The following table reports the density of states near the Fermi level and formation energy of 10 crystals of space group Amm2. All values were computed at the LDA level with the unnamed plane-wave code.

```
crystal      DOS within 0.2 eV of the Fermi level (states/eV per atom)  formation energy (eV/atom)
CaMg5GeSnO2                                                      0.114                      -1.314
Cu3Au3Sn2                                                        0.261                      -0.009
SrTaNb2O6                                                        0.330                      -2.656
In2Cu3Au3                                                        0.332                      -0.055
Ta3W2N5                                                          0.344                      -1.129
NaAlTe2                                                          0.384                      -0.458
TiNbAl4                                                          0.407                      -0.411
V2InCoH6                                                         0.451                      -0.060
TiAl4W                                                           0.597                      -0.230
YFe2CoH6                                                         0.640                      -0.230
```

The formation energy is highest for Cu3Au3Sn2 (-0.009 eV/atom) and lowest for SrTaNb2O6 (-2.656 eV/atom). No clear relation between the formation energy and the density of states near the Fermi level is apparent in these data.